# Calculated band gap and lattice parameter a of crystals of space group R-3c

The values below are calculated, not measured. They give the band gap and lattice parameter a of 13 crystals of space group R-3c, from r2SCAN+rVV10 runs in the unnamed plane-wave code. The calculations do not give the mean atomic mass. We obtain it from the formula.

```
crystal  band gap (eV)  mean atomic mass (u)   a (Å)
In2S3             1.08                    65  6.5814
La2O3             4.14                    65  6.2439
Al2S3             2.87                    30  6.0273
Y2O3              4.96                    45  5.7747
In2O3             1.81                    56  5.4977
Sc2O3             4.76                    28  5.3240
LiOsO3            0.00                    49  5.0817
InBO3             3.63                    35  4.8348
ScBO3             4.84                    21  4.7566
Al2O3             7.15                    20  4.7544
MgCO3             5.81                    17  4.6258
GaBO3             5.10                    26  4.5658
AlBO3             6.82                    17  4.4591
```

In2S3 has the largest lattice parameter a in the table, 6.5814 Å. AlBO3 has the smallest, 4.4591 Å. The table shows a trend. When the lattice parameter a is larger, the mean atomic mass is mostly higher too. LiOsO3 and Al2S3 are a counterexample. With 6.0273 Å against 5.0817 Å, Al2S3 has the larger lattice parameter a. But its mean atomic mass is lower: 30 u, against 49 u for LiOsO3. The series Sc2O3 5.3240 Å, Y2O3 5.7747 Å, La2O3 6.2439 Å replaces one element by heavier members of its group. The lattice parameter a rises each time. Group the crystals that contain boron. There are 4 of them, with a mean lattice parameter a of 4.6541 Å. The others average 5.5457 Å.